**Computed mean nearest-neighbour distance and surface energy across a set of films that contain thallium**

The table below lists the mean nearest-neighbour distance and surface energy of 11 films that contain thallium, all calculated with PBE in VASP.

| crystal | crystal structure | film | mean nearest-neighbour distance (Å) | surface energy (J/m²) |
|---|---|---|---|---|
| Tl2CO(11-20) | P3m1 | 5.8 Å | 2.2544 | 0.633 |
| Tl2Ag2AsCl(100) | Pmn2_1 | 9.2 Å | 2.6814 | 0.159 |
| YbTlSeS(11-20) | R3m | 8.4 Å | 2.7377 | 0.255 |
| TlMo3Te3(0001) | P6_3/m | 11.5 Å | 2.8231 | 0.703 |
| TlSe(101) | I4/mcm | 5.4 Å | 2.8266 | 0.128 |
| ErTlTeSe(11-20) | R3m | 4.3 Å | 2.8852 | 0.331 |
| YMgTl(10-10) | P-62m | 19.6 Å | 3.0301 | 1.117 |
| YTlGe(010) | Cmcm | 5.2 Å | 3.0387 | 0.914 |
| K2InTl(110) | F-43m | 11.6 Å | 3.2161 | 0.150 |
| TlBi2(11-20) | P6/mmm | 11.5 Å | 3.2312 | 0.185 |
| InTl(10-10) | R-3m | 7.0 Å | 3.3429 | 0.257 |

Among these crystals, YMgTl(10-10) has the highest surface energy, 1.117 J/m², and TlSe(101) the lowest surface energy, 0.128 J/m². For these entries, knowing the mean nearest-neighbour distance does not allow the surface energy to be judged in any clear way. For TlMo3Te3(0001) and TlSe(101), the mean nearest-neighbour distance is nearly identical (2.8231 Å and 2.8266 Å), whereas the surface energy differs markedly (0.703 J/m² and 0.128 J/m²).